For 11 crystals of space group Pmm2, the Fermi velocity and density of states near the Fermi level given here were calculated with r2SCAN, using GPAW. No calculation enters the mean atomic mass, which is determined by the formula of each crystal.

```
crystal   mean Fermi velocity (×10⁵ m/s)  DOS within 0.2 eV of the Fermi level (states/eV per atom)  mean atomic mass (u)
NiRu3                               3.65                                                       0.98                    90
CoRu3                               3.98                                                       0.96                    91
RhRu3                               5.22                                                       0.87                   102
IrRu3                               5.97                                                       0.81                   124
ZrWC2                               3.10                                                       0.70                    75
TiWGe2                              6.22                                                       0.39                    94
In2CuAg                             9.53                                                       0.28                   100
Ag3As                               7.64                                                       0.28                   100
NiPdSi2                             6.41                                                       0.27                    55
Al2CuAg                             8.74                                                       0.22                    56
HgSnTeSe                            7.24                                                       0.18                   131
```

The Fermi velocity and the density of states near the Fermi level tend to move in opposite directions: where the Fermi velocity is higher, the density of states near the Fermi level is mostly lower. In2CuAg and HgSnTeSe illustrate that the relation is not strict: In2CuAg has the higher Fermi velocity of the two (9.53 ×10⁵ m/s against 7.24 ×10⁵ m/s), yet the higher density of states near the Fermi level (0.28 states/eV per atom against 0.18 states/eV per atom). In the series CoRu3 3.98 ×10⁵ m/s, RhRu3 5.22 ×10⁵ m/s, IrRu3 5.97 ×10⁵ m/s, in which one element is replaced by the next member of its group, the Fermi velocity increases at every step.